These 13 crystals of space group Pm are listed with their density, shear modulus and volume per atom, which we calculated with MACE-MPA-0 in MACE 0.3.16.

```
crystal        density (g/cm³)  shear modulus (GPa)  volume per atom (Å³)
Mn2FeCo2Ni7               8.48                 98.3                  11.3
Ni7PdSi8                  6.20                 71.0                  12.4
Mg2ZnCuO4                 3.94                 28.5                  12.7
Co3PtSi3Ge                8.47                 84.0                  13.0
NiPtRu2Si4                8.55                 91.1                  13.8
Co2PdPtSi2Ge2             9.15                 67.2                  14.1
Zn2CdSnO4                 6.02                 12.4                  14.7
Ti2SnPb3O9                7.37                 37.1                  14.7
CoNi2AgGe4                8.06                 39.4                  14.8
Si4GeSnC2                 4.05                 41.6                  16.8
Al4Ga4Sb3As5              4.54                 29.5                  25.7
Sn2Pb2Te2SeS              6.76                 14.3                  31.3
In3BiAsP                  5.74                 13.9                  31.8
```

Mn2FeCo2Ni7 has the highest shear modulus in the table, 98.3 GPa, while Zn2CdSnO4 has the lowest, 12.4 GPa. On the whole, the crystals with a higher shear modulus are the ones with a smaller volume per atom. The trend fails for Si4GeSnC2 and Mg2ZnCuO4. Si4GeSnC2 leads in shear modulus, 41.6 GPa to 28.5 GPa, and yet its volume per atom of 16.8 Å³ is larger than the 12.7 Å³ of Mg2ZnCuO4. A further case that does not fit is Al4Ga4Sb3As5 against Zn2CdSnO4. Here Al4Ga4Sb3As5 has the higher shear modulus, 29.5 GPa to 12.4 GPa, but its volume per atom is larger, 25.7 Å³ to 14.7 Å³. Averaged over the 3 crystals that contain platinum, the shear modulus is 80.8 GPa, against 38.6 GPa for the rest.